Here we compare 6 crystals of three elements by their density and mean nearest-neighbour distance. The values are not measured but calculated, with rigid-ion Morse in LAMMPS. The column for mean atomic mass is included for comparison. It is fixed by the formula rather than obtained from the calculations.

```
crystal,structure,density (g/cm³),mean atomic mass (u),mean nearest-neighbour distance (Å)
ZnCoO2,R-3m,6.984,39.08,2.097
MgZn2O3,Immm,6.103,33.84,2.084
Ba2SiO4,Pnma,5.271,52.39,1.908
Ca2SnO4,Pbam,4.737,37.55,2.131
CaMnO2,C2/m,4.284,31.75,2.287
TiSi3O8,R-3m,1.948,21.68,1.619
```

The largest mean nearest-neighbour distance in the table belongs to CaMnO2, at 2.287 Å, and the smallest to TiSi3O8, at 1.619 Å. Ordering the crystals by mean nearest-neighbour distance does not bring any evident order to their density.